The Fermi velocity and mean nearest-neighbour distance shown here for 7 elemental crystals are calculated values. VASP was used, with PBEsol as the method.

\begin{tabular}{lrrr}
\hline
crystal & structure & mean Fermi velocity (×10⁵ m/s) & mean nearest-neighbour distance (Å) \\
\hline
Cr & hcp & 3.2 & 2.46 \\
Si & bcc & 18.1 & 2.65 \\
Bi & Pmma & 15.1 & 3.22 \\
Bi & bcc & 13.7 & 3.39 \\
Gd & bcc & 3.2 & 3.42 \\
Y & R-3m & 2.7 & 3.49 \\
Sr & bcc & 2.9 & 4.05 \\
\hline
\end{tabular}

When the crystals are compared by mean nearest-neighbour distance, those with the larger values are mostly found to have a lower Fermi velocity. This does not hold for every pair. Bi (Pmma) has a larger mean nearest-neighbour distance than Cr (3.22 Å against 2.46 Å), but a higher Fermi velocity (15.1 ×10⁵ m/s against 3.2 ×10⁵ m/s). Although the mean nearest-neighbour distance is nearly the same for Bi (bcc) (3.39 Å) and Gd (3.42 Å), their Fermi velocity is not: 13.7 ×10⁵ m/s for Bi (bcc), 3.2 ×10⁵ m/s for Gd.